## Crystals of four elements, band gap, effective electron mass and effective hole mass

This entry collects 9 crystals of four elements. For each one I list the band gap, effective electron mass and effective hole mass, calculated in VASP at the PBE+U level. The crystal structures had been relaxed with PBEsol before these calculations.

| crystal | structure | band gap (eV) | electron mass (mₑ) | hole mass (mₑ) |
|---|---|---|---|---|
| NiSnBi2O6 | R3 | 2.6 | 0.78 | 2.224 |
| Mg2SeSO8 | Amm2 | 3.6 | 0.68 | 2.165 |
| Li2NbSbO6 | R-3 | 2.8 | 0.71 | 2.148 |
| Li2NbBiO6 | R-3 | 1.5 | 0.68 | 2.010 |
| NaMgHBr2 | Pmmm | 3.7 | 0.37 | 1.201 |
| KZnInH6 | P-6m2 | 1.3 | 0.49 | 1.047 |
| Zn2Pb2TeSe3 | Pm | 0.8 | 0.23 | 0.631 |
| NaScZn4N4 | P2/m | 1.4 | 0.18 | 0.412 |
| Mn2ZnCdTe4 | Cm | 1.0 | 0.10 | 0.212 |

NaMgHBr2 has the largest band gap in the table (3.7 eV), and Zn2Pb2TeSe3 has the smallest band gap (0.8 eV). Crystals with a larger effective hole mass mostly have a larger band gap as well, though not in every case. NiSnBi2O6 and NaMgHBr2 do not fit the trend: effective hole mass 2.224 mₑ against 1.201 mₑ, yet band gap 2.6 eV against 3.7 eV, so the band gap of NiSnBi2O6 is smaller. Mean band gap: 1.1 eV over the 4 crystals that contain zinc, 2.8 eV over all others.